**Elastic constant C13, elastic constant C33, elastic constant C11 and volume per atom of crystals that contain titanium**

The table lists the calculated elastic constant C13, elastic constant C33, elastic constant C11 and volume per atom of 13 crystals that contain titanium, obtained with MACE-MPA-0 in MACE 0.3.16.

```
crystal	C13 (GPa)	C33 (GPa)	C11 (GPa)	volume per atom (Å³)
LaTiSi (I4_1md)	64.2	111.70	83	23.95
YZr2Ti (P3m1)	42.5	116.33	105	23.60
Ba2TiMoS6 (P-3m1)	20.2	96.16	74	23.15
TiCdTeO2 (P4/mmm)	18.8	115.66	286	18.04
TiTaMo2 (P4mm)	142.4	291.42	376	16.56
Ti2CuPt (P4mm)	119.6	216.60	191	15.10
Ti4Al2PC (P-3m1)	101.9	263.32	192	15.00
TiAlRu (I4mm)	112.4	197.95	234	14.85
TiCu2Mo (P4mm)	136.8	285.77	156	13.96
TiAlCo (I4mm)	111.6	153.59	212	13.88
LaTi2TaO8 (I-4m2)	124.1	384.31	290	13.45
Hf2Ti2N3 (R3m)	130.0	401.25	421	12.05
Mg2ZrTiO6 (R3)	75.6	219.33	282	11.32
```

Among these crystals the volume per atom is largest for LaTiSi (23.95 Å³) and smallest for Mg2ZrTiO6 (11.32 Å³). Volume per atom and elastic constant C33 tend to move in opposite directions, a larger volume per atom mostly going with a lower elastic constant C33. Although the volume per atom of TiTaMo2 is larger than that of TiAlCo (16.56 Å³ against 13.88 Å³), its elastic constant C33 is higher (291.42 GPa against 153.59 GPa). The volume per atom of TiCu2Mo (13.96 Å³) is close to that of TiAlCo (13.88 Å³), while the elastic constant C33 is 285.77 GPa and 153.59 GPa respectively.